**The distance to the site's neighbours, gap between filled and empty levels and maximum atomic spin moment of point defects in crystals that contain lithium**

The table lists 15 point defects in crystals that contain lithium with their distance to the site's neighbours, gap between filled and empty levels and maximum atomic spin moment. All values were calculated with r2SCAN in the unnamed code.

```json
[
  {"crystal": "Li2TaNbO6", "crystal structure": "R3", "defect": "Ti-doped, cell of 40 atoms", "mean distance to neighbours (Å)": 1.9768, "gap between filled and empty levels (eV)": 0.000, "max. spin moment of an atom (μB)": 0.120},
  {"crystal": "LiC2O2", "crystal structure": "C2/m", "defect": "P-doped, cell of 50 atoms", "mean distance to neighbours (Å)": 1.5178, "gap between filled and empty levels (eV)": 1.171, "max. spin moment of an atom (μB)": 0.137},
  {"crystal": "Li2GeO3", "crystal structure": "Cmc2_1", "defect": "F-doped, cell of 36 atoms", "mean distance to neighbours (Å)": 1.9791, "gap between filled and empty levels (eV)": 1.084, "max. spin moment of an atom (μB)": 0.137},
  {"crystal": "Li3BiO4", "crystal structure": "P2/c", "defect": "4.17% F", "mean distance to neighbours (Å)": 2.2264, "gap between filled and empty levels (eV)": 0.396, "max. spin moment of an atom (μB)": 0.232},
  {"crystal": "Li2PdO2", "crystal structure": "Immm", "defect": "F-doped, cell of 45 atoms", "mean distance to neighbours (Å)": 2.0739, "gap between filled and empty levels (eV)": 0.471, "max. spin moment of an atom (μB)": 0.284},
  {"crystal": "LiTaO3", "crystal structure": "R3c", "defect": "Se-doped, cell of 40 atoms", "mean distance to neighbours (Å)": 2.5236, "gap between filled and empty levels (eV)": 0.000, "max. spin moment of an atom (μB)": 0.407},
  {"crystal": "Li2In2SeS3", "crystal structure": "C2", "defect": "16.7% P", "mean distance to neighbours (Å)": 2.5650, "gap between filled and empty levels (eV)": 0.593, "max. spin moment of an atom (μB)": 0.445},
  {"crystal": "Li4HN", "crystal structure": "I4_1/a", "defect": "C-doped, cell of 24 atoms", "mean distance to neighbours (Å)": 2.1511, "gap between filled and empty levels (eV)": 0.484, "max. spin moment of an atom (μB)": 0.467},
  {"crystal": "SrLiTiH6", "crystal structure": "F-43m", "defect": "Zn-doped, cell of 36 atoms", "mean distance to neighbours (Å)": 1.8457, "gap between filled and empty levels (eV)": 0.000, "max. spin moment of an atom (μB)": 0.673},
  {"crystal": "LiF", "crystal structure": "rock salt", "defect": "O-doped, cell of 54 atoms", "mean distance to neighbours (Å)": 2.0227, "gap between filled and empty levels (eV)": 0.000, "max. spin moment of an atom (μB)": 0.766},
  {"crystal": "LiNbO3", "crystal structure": "R3c", "defect": "Ir-doped, cell of 40 atoms", "mean distance to neighbours (Å)": 1.9646, "gap between filled and empty levels (eV)": 0.000, "max. spin moment of an atom (μB)": 0.928},
  {"crystal": "LiCr3O8", "crystal structure": "Pnnm", "defect": "Mg-doped, cell of 48 atoms", "mean distance to neighbours (Å)": 2.0762, "gap between filled and empty levels (eV)": 0.000, "max. spin moment of an atom (μB)": 2.331},
  {"crystal": "Li2MnO3", "crystal structure": "C2/m", "defect": "N-doped, cell of 36 atoms", "mean distance to neighbours (Å)": 2.0694, "gap between filled and empty levels (eV)": 1.068, "max. spin moment of an atom (μB)": 2.480},
  {"crystal": "LiO", "crystal structure": "P6_3/mmc", "defect": "Fe-doped, cell of 72 atoms", "mean distance to neighbours (Å)": 2.0312, "gap between filled and empty levels (eV)": 0.000, "max. spin moment of an atom (μB)": 3.384},
  {"crystal": "LiVMnO4", "crystal structure": "Cmcm", "defect": "6.25% N", "mean distance to neighbours (Å)": 1.7919, "gap between filled and empty levels (eV)": 0.195, "max. spin moment of an atom (μB)": 3.998}
]
```

At the top of the range in distance to the site's neighbours is Li2In2SeS3 with 16.7% P, with 2.5650 Å. At the bottom is P-doped LiC2O2, with 1.5178 Å. The data give no clear trend between the maximum atomic spin moment and the distance to the site's neighbours.